**Progress table: maximum atomic spin moment and gap between filled and empty levels of point defects in crystals that contain germanium**

Below are the maximum atomic spin moment and gap between filled and empty levels for 6 point defects in crystals that contain germanium. I obtained every value from PBEsol0 calculations run in VASP. The starting point was a set of structures relaxed earlier with PBE.

| crystal | crystal structure | defect | max. spin moment of an atom (μB) | gap between filled and empty levels (eV) |
|---|---|---|---|---|
| Si2GeN4 | I-42d | 25% In | 0.19 | 0.0 |
| Ge2Sb2Te5 | Cm | Sb-on-Te antisite (site 2 of 5), cell of 36 atoms | 0.29 | 1.0 |
| Ge3N4 | P6_3/m | Ge vacancy, cell of 27 atoms | 0.64 | 2.0 |
| Zr3GeO8 | I-42m | Ta-doped, cell of 24 atoms | 0.68 | 1.9 |
| Si2Ge3SnN8 | Pm | Ge vacancy (site 3 of 3), cell of 27 atoms | 0.70 | 1.7 |
| Si5GeN8 | Pm | Si vacancy (site 4 of 5), cell of 27 atoms | 0.72 | 0.0 |

Of the crystals in the table, the Si vacancy in Si5GeN8 has the largest maximum atomic spin moment (0.72 μB) and Si2GeN4 with 25% In the smallest maximum atomic spin moment (0.19 μB). I looked for a trend between maximum atomic spin moment and gap between filled and empty levels but found none that is clear in these data.